Table entries give the net spin moments per atom for 7 crystals that contain iron. These values come from PBE calculations carried out in SIESTA 5.4.2. The crystal structures had been relaxed with PBEsol before these calculations. The column of mean atomic masses is derived from the formula, not from the calculations.

| crystal | structure | net moment per atom (μB) | mean atomic mass (u) |
|---|---|---|---|
| Fe3Co2 | I4/mmm | 2.3 | 57.08 |
| MnFe5Ni6 | P4/mmm | 1.5 | 57.19 |
| FePd4Pt3 | I4/mmm | 0.6 | 133.35 |
| BiFeO3 | cubic perovskite | 0.6 | 62.56 |
| Sc2FeBiO6 | Cm | 0.5 | 45.07 |
| Fe3C4 | Fd-3m | 0.4 | 30.80 |
| FeNiPt2 | Cmmm | 0.0 | 126.17 |

The net spin moment per atom ranges from 0.0 μB for FeNiPt2 to 2.3 μB for Fe3Co2. Knowing the mean atomic mass of a crystal in this table says little about its net spin moment per atom.